The table below lists the mean nearest-neighbour distance, transverse speed of sound and longitudinal speed of sound of 12 crystals that contain bismuth, all calculated with PET-OMAD-S in UPET 0.3.1.

```
crystal         structure  mean nearest-neighbour distance (Å)  transverse speed of sound (km/s)  longitudinal speed of sound (km/s)
TlBiTe2              R-3m                                3.184                             1.459                               2.582
LiBi6Se8              R-3                                2.849                             1.291                               2.634
GaBi             wurtzite                                2.737                             1.531                               2.899
CaZrBi2              R-3m                                3.031                             1.794                               3.344
AlIn4BBi4P2          C222                                2.521                             1.702                               3.355
Ba2Mg4Bi3As            Cm                                2.948                             1.958                               3.379
Bi2TeO2            I4/mmm                                2.548                             1.922                               3.609
V4AgBiO12             P-1                                1.771                             2.399                               4.139
Ga8Bi2SbP5            R3m                                2.413                             2.248                               4.216
Sc2BiSbS4              C2                                2.569                             1.915                               4.217
ZrCoBi       half-Heusler                                2.658                             2.530                               4.519
BiPO4              I4_1/a                                1.704                             2.272                               5.169
```

There is a general tendency for the longitudinal speed of sound to be lower in crystals whose mean nearest-neighbour distance is larger. Counterexample: ZrCoBi, mean nearest-neighbour distance 2.658 Å, longitudinal speed of sound 4.519 km/s, against AlIn4BBi4P2, mean nearest-neighbour distance 2.521 Å, longitudinal speed of sound 3.355 km/s. The mean nearest-neighbour distance is larger for ZrCoBi, the longitudinal speed of sound higher. The largest mean nearest-neighbour distance in the table belongs to TlBiTe2 (3.184 Å). The smallest mean nearest-neighbour distance belongs to BiPO4 (1.704 Å).